# Crystals that contain tungsten compared by mean nearest-neighbour distance and density

For 15 crystals that contain tungsten we calculated the mean nearest-neighbour distance and density with SevenNet-l3i5, using SevenNet. The results are collected in the table below. The mean atomic mass in the table is not a calculated result. It follows directly from the formula.

```
crystal	mean nearest-neighbour distance (Å)	density (g/cm³)	mean atomic mass (u)
Hg3W (I4/mmm)	2.98	15.7	196.4
TaW12Mo (P-1)	2.74	18.1	177.4
NbW (I4_1/amd)	2.81	13.5	138.4
NbW2Mo2 (Cm)	2.70	13.2	130.5
ZrHfW2Si2 (P-62m)	2.62	11.5	115.6
Ta3WC4 (C2/m)	2.21	14.5	96.8
NiWSe4 (P2/c)	2.43	8.0	93.1
TiNi2W (P4/mmm)	2.66	10.8	87.3
ZrAlWC (P3m1)	2.35	8.6	78.5
ZrAlWC (P-6m2)	2.36	8.6	78.5
CoW3Si6Ge2 (C2/m)	2.58	9.3	77.0
NbWCN (Cm)	2.19	11.5	75.7
Nb2WCN2 (Cm)	2.20	10.2	68.3
W3MoB8 (P3m1)	1.94	10.9	61.2
NbAl5CuW (P4/mmm)	2.68	6.5	59.4
```

Sorting by mean atomic mass and by mean nearest-neighbour distance gives broadly similar orders, since crystals with a higher mean atomic mass tend to have a larger mean nearest-neighbour distance. A counterexample: Ta3WC4 (mean atomic mass 96.8 u, mean nearest-neighbour distance 2.21 Å) and NbAl5CuW (mean atomic mass 59.4 u, mean nearest-neighbour distance 2.68 Å). The mean atomic mass of Ta3WC4 is higher, yet its mean nearest-neighbour distance is smaller. The largest mean nearest-neighbour distance in the table belongs to Hg3W, and the smallest mean nearest-neighbour distance belongs to W3MoB8.